**Mean nearest-neighbour distance and formation energy for a set of crystals of space group P-6m2**

VASP calculations at the PBEsol level gave the mean nearest-neighbour distance and formation energy of 18 crystals of space group P-6m2 shown in the table.

| crystal | mean nearest-neighbour distance (Å) | formation energy (eV/atom) |
|---|---|---|
| Sc2ZnGeO6 | 1.925 | −2.52 |
| Sc2ZnSnO6 | 2.014 | −2.45 |
| TiGeO4 | 1.749 | −2.35 |
| GdYN2 | 2.317 | −1.70 |
| TiNb5N6 | 2.173 | −1.45 |
| HfNb5N6 | 2.194 | −1.45 |
| TaNb5N6 | 2.214 | −1.38 |
| Nb2AlN3 | 2.135 | −1.20 |
| Nb4N2O | 2.126 | −1.00 |
| Hf4AlInC2 | 2.447 | −0.77 |
| BaAlGe | 2.855 | −0.51 |
| La2Zn2CoNi7 | 2.497 | −0.28 |
| La2Zn6Si3Pb | 2.680 | −0.14 |
| Ni4Bi3Sb | 2.606 | −0.12 |
| Ru2GeO | 2.347 | −0.03 |
| AlGaW4C2 | 2.275 | 0.00 |
| LiIn3Fe6Sb3 | 2.636 | 0.02 |
| NbAlW | 2.667 | 0.17 |

The mean nearest-neighbour distance and the formation energy tend to increase together: crystals with a larger mean nearest-neighbour distance mostly have a higher formation energy. The trend is broken by GdYN2 and Nb4N2O. With 2.317 Å, GdYN2 has a larger mean nearest-neighbour distance than Nb4N2O with 2.126 Å, but the formation energy of GdYN2 (−1.70 eV/atom) is lower than that of Nb4N2O (−1.00 eV/atom). GdYN2 and Ru2GeO differ little in mean nearest-neighbour distance (2.317 Å against 2.347 Å) but clearly in formation energy (−1.70 eV/atom against −0.03 eV/atom).

The calculations say nothing about whether all of these crystals can be made, and some of them exist only on paper.